Calculated minimum direct gaps of crystals of space group R32 that contain oxygen

In this section we turn to 12 crystals of space group R32 that contain oxygen, whose minimum direct gaps were calculated with PBE0@PBE using GPAW 26.7.0 and are set out in the table below. It should be said that the structures were not relaxed in these calculations but had been relaxed beforehand with PBE. The column of mean atomic masses is derived from the formulae and does not depend on the calculations.

```json
[
  {"crystal": "CdSnO3", "minimum direct gap (eV)": 2.73, "mean atomic mass (u)": 56},
  {"crystal": "SnO2", "minimum direct gap (eV)": 4.46, "mean atomic mass (u)": 50},
  {"crystal": "LaAl2BiO6", "minimum direct gap (eV)": 4.63, "mean atomic mass (u)": 50},
  {"crystal": "AlInO3", "minimum direct gap (eV)": 4.91, "mean atomic mass (u)": 38},
  {"crystal": "BaHfAl2O6", "minimum direct gap (eV)": 5.68, "mean atomic mass (u)": 47},
  {"crystal": "BaZrAl2O6", "minimum direct gap (eV)": 5.74, "mean atomic mass (u)": 38},
  {"crystal": "SrZrAl2O6", "minimum direct gap (eV)": 6.15, "mean atomic mass (u)": 33},
  {"crystal": "SrHfAl2O6", "minimum direct gap (eV)": 6.18, "mean atomic mass (u)": 42},
  {"crystal": "CaZrAl2O6", "minimum direct gap (eV)": 6.32, "mean atomic mass (u)": 28},
  {"crystal": "MgZrAl2O6", "minimum direct gap (eV)": 6.33, "mean atomic mass (u)": 27},
  {"crystal": "LaYAl2O6", "minimum direct gap (eV)": 7.44, "mean atomic mass (u)": 38},
  {"crystal": "KBe2BO3F2", "minimum direct gap (eV)": 8.55, "mean atomic mass (u)": 17}
]
```

The minimum direct gaps range from 2.73 eV for CdSnO3 up to 8.55 eV for KBe2BO3F2. The minimum direct gap and the mean atomic mass tend to run in opposite directions: where the minimum direct gap is larger, the mean atomic mass is mostly lower. A departure from this tendency is seen for SrHfAl2O6 and AlInO3. Of the two, SrHfAl2O6 has the larger minimum direct gap, 6.18 eV compared with 4.91 eV, whereas its mean atomic mass, 42 u, is higher than the 38 u of AlInO3. LaYAl2O6 and SrZrAl2O6 form another such case. The minimum direct gap of LaYAl2O6 (7.44 eV) is larger than that of SrZrAl2O6 (6.15 eV), and still the mean atomic mass of LaYAl2O6 is higher, at 38 u compared with 33 u. The series MgZrAl2O6 6.33 eV, CaZrAl2O6 6.32 eV, SrZrAl2O6 6.15 eV, BaZrAl2O6 5.74 eV differs only in one element, taken from successively lower rows of the same group, and the minimum direct gap drops at every step.